Calculated formation energy, effective electron mass and mean nearest-neighbour distance of crystals that contain sulfur

The table below lists the formation energy, effective electron mass and mean nearest-neighbour distance of 8 crystals that contain sulfur, as I calculated them with revPBE+D3 in SIESTA 5.4.2.

| crystal | structure | formation energy (eV/atom) | electron mass (mₑ) | mean nearest-neighbour distance (Å) |
|---|---|---|---|---|
| BiSbTe2S | R3m | −0.222 | 0.200 | 2.972 |
| Cd3HgTe3S | Imm2 | −0.342 | 0.067 | 2.662 |
| Cd3HgTe3S | Ima2 | −0.344 | 0.068 | 2.658 |
| Bi2Sb2Se3S3 | R3m | −0.393 | 0.196 | 2.825 |
| ZnCd2Hg2S5 | Imm2 | −0.564 | 0.099 | 2.486 |
| Zn6Te2SeS3 | P31m | −0.663 | 0.172 | 2.384 |
| Mg6Te2SeS3 | P31m | −1.283 | 0.254 | 2.515 |
| Mg6ZnCdS8 | Cmmm | −1.416 | 0.314 | 2.601 |

- The mean nearest-neighbour distance of BiSbTe2S, 2.972 Å, is the largest in the table, and that of Zn6Te2SeS3, 2.384 Å, is the smallest.
- Crystals with a higher formation energy mostly have a larger mean nearest-neighbour distance as well.
- One deviation concerns ZnCd2Hg2S5 and Mg6ZnCdS8: with −0.564 eV/atom against −1.416 eV/atom, ZnCd2Hg2S5 has the higher formation energy, yet its mean nearest-neighbour distance, 2.486 Å, is smaller than the 2.601 Å of Mg6ZnCdS8.